Films that contain germanium: mean nearest-neighbour distance and work function

Listed below are 8 films that contain germanium together with their mean nearest-neighbour distance and work function. These values were obtained from calculations with PBEsol performed in GPAW.

| crystal | crystal structure | film | mean nearest-neighbour distance (Å) | work function (eV) |
|---|---|---|---|---|
| BaPtGe(001) | P2_13 | 10.1 Å | 2.6415 | 3.0 |
| Ca2Ge(010) | Pnma | 7.2 Å | 2.8886 | 3.3 |
| Nb2GeS(010) | Imm2 | 5.2 Å | 2.5016 | 4.2 |
| TiCoSiGe(100) | Pmn2_1 | 3.8 Å | 2.3453 | 4.7 |
| WSiGe(100) | Ibam | 4.0 Å | 2.5349 | 4.8 |
| Pt2SiGe(100) | Pmn2_1 | 3.6 Å | 2.4443 | 4.8 |
| PdPt5Ge3(010) | Amm2 | 5.8 Å | 2.4657 | 5.1 |
| BeGeAs2(11-20) | R3m | 5.7 Å | 2.2785 | 5.3 |

On the whole, the work function decreased as the mean nearest-neighbour distance increased, so that crystals with a larger mean nearest-neighbour distance mostly had a smaller work function. A comparison of PdPt5Ge3(010) and TiCoSiGe(100) gave a contrary result: PdPt5Ge3(010) had a larger mean nearest-neighbour distance (2.4657 Å, against 2.3453 Å for TiCoSiGe(100)), but its work function was larger (5.1 eV, against 4.7 eV).